The table lists densities of states near the Fermi level for 12 crystals of three elements, calculated with PBEsol in GPAW. The structures used here were relaxed with PBE in advance. Mean atomic masses follow from the formulas, not from the calculations.

| crystal | DOS within 0.2 eV of the Fermi level (states/eV per atom) | mean atomic mass (u) |
|---|---|---|
| Hf2CN (Pmmn) | 0.192 | 95.75 |
| In2AsN (R3m) | 0.197 | 79.64 |
| Hf4PtSi3 (Pm) | 0.581 | 124.16 |
| Cd3Te2Se (P-3m1) | 0.368 | 111.90 |
| Hf3TiC4 (Cmmm) | 0.148 | 78.92 |
| RbAgF3 (I4/mcm) | 0.223 | 50.07 |
| ZrNb2O6 (Immm) | 1.008 | 41.45 |
| CdSnTe3 (R3m) | 0.580 | 122.78 |
| TaNbSe5 (Pm) | 0.611 | 95.53 |
| Zn2Al3Ni5 (P4/mmm) | 0.511 | 50.52 |
| TiWC (R3m) | 0.703 | 81.24 |
| LuGa5Co (P4/mmm) | 0.296 | 83.22 |

The density of states near the Fermi level is highest for ZrNb2O6 (1.008 states/eV per atom) and lowest for Hf3TiC4 (0.148 states/eV per atom). Across the table, mean atomic mass and density of states near the Fermi level vary without a clear relation. With mean atomic mass values of 95.75 u and 95.53 u, Hf2CN and TaNbSe5 are close, yet their density of states near the Fermi level differs clearly: 0.192 states/eV per atom against 0.611 states/eV per atom.